Density and volume per atom for crystals that contain zirconium

The table below lists 10 crystals that contain zirconium with their density and volume per atom. All values were calculated with PBE in GPAW.

| crystal | density (g/cm³) | volume per atom (Å³) |
|---|---|---|
| ZrSi5Ge2C4 (Pmm2) | 4.03 | 14.6 |
| Zr2Al3C4 (P6_3/mmc) | 4.75 | 12.1 |
| ZrPbS3 (P4mm) | 4.84 | 27.1 |
| Zr2Ge2PCl (P4mm) | 5.93 | 18.4 |
| ZrMoS2 (Pmm2) | 6.48 | 16.1 |
| ZrCo (CsCl type) | 7.65 | 16.3 |
| ZrTaAlC (P3m1) | 8.18 | 15.8 |
| ZrCd2 (cubic Laves) | 8.19 | 21.4 |
| ZrWGe4 (P2) | 9.35 | 16.7 |
| ZrHf3N4 (Pm-3m) | 11.98 | 11.8 |

We do not see any clear link between density and volume per atom for these crystals. The density of a crystal follows directly from two numbers, the mean atomic mass and the volume per atom. Their ratio, in u per Å³, times 1.6605 is the density in g/cm³.